Calculated effective hole mass and band gap, crystals of space group R3m

I computed effective hole mass and band gap for 18 crystals of space group R3m with r2SCAN, using VASP 6.6.1. The results are in the table. Before computing the values, I relaxed the structures with PBE.

```
crystal,hole mass (mₑ),band gap (eV)
Sn4PbTe4S,0.159,0.317
ZnPbTeSe,0.578,0.595
MgPbTeSe,0.297,0.889
Al2Ga2BP5,0.289,0.996
Cd2SeS,0.347,0.999
Zn4Te3Se,0.237,1.069
Cd5SeS4,0.401,1.105
CdPbSe2,0.773,1.209
Zn4CdSe4S,0.401,1.243
CdPbS2,0.993,1.367
K2ReBr3Cl3,2.006,1.742
Zn4CdS5,0.586,2.006
MgZn3CdS5,0.598,2.081
Mg4TeSe3,0.540,2.117
Ge2SiN4,0.693,2.354
HfTiPb2O6,0.672,2.981
AlAsO3,1.450,4.240
ScAlO3,0.899,4.544
```

The effective hole mass is largest for K2ReBr3Cl3, with 2.006 mₑ, and smallest for Sn4PbTe4S, with 0.159 mₑ. The effective hole mass and the band gap tend to rise together in this table. One exception: CdPbSe2 has a larger effective hole mass than Mg4TeSe3, 0.773 mₑ against 0.540 mₑ, but its band gap is smaller, 1.209 eV against 2.117 eV. The tendency fails likewise for K2ReBr3Cl3 and HfTiPb2O6. Of the two, K2ReBr3Cl3 has the larger effective hole mass (2.006 mₑ versus 0.672 mₑ), but its band gap is smaller, at 1.742 eV versus 2.981 eV. Mean effective hole mass: 0.362 mₑ for the 5 crystals that contain tellurium, 0.778 mₑ for the rest. These results say nothing about whether each crystal can actually be made, and some have never left paper.